Listed in the table are the band gap and volume per atom of 11 crystals of space group F-43m that contain selenium, computed with PBEsol using the VASP code. Do not mistake the mean atomic mass for a computed property, because it comes straight from the formula of each crystal.

| crystal | mean atomic mass (u) | band gap (eV) | volume per atom (Å³) |
|---|---|---|---|
| SrSeO4 | 38 | 2.933 | 17.340 |
| Be8SeS7 | 23 | 2.611 | 14.511 |
| Zn2SeS | 60 | 1.475 | 20.794 |
| CaMgSc4Se8 | 63 | 1.425 | 25.584 |
| MgSc4MnSe8 | 64 | 0.521 | 24.005 |
| MgCr4CdSe8 | 70 | 0.430 | 21.564 |
| GaW4Se8 | 111 | 0.000 | 19.954 |
| Ta4AlTe4Se4 | 121 | 0.000 | 24.598 |
| CaMn4ZnSe8 | 68 | 0.000 | 22.431 |
| Ta4InTe4Se4 | 128 | 0.000 | 25.567 |
| VAl4HgSe8 | 71 | 0.000 | 22.099 |

As a rule, though not without exceptions, the crystals whose band gap is larger have a lower mean atomic mass. Not every pair follows this pattern. Compare SrSeO4 and Be8SeS7: SrSeO4 has the larger band gap, 2.933 eV to 2.611 eV, and still its mean atomic mass, 38 u, is higher than the 23 u of Be8SeS7.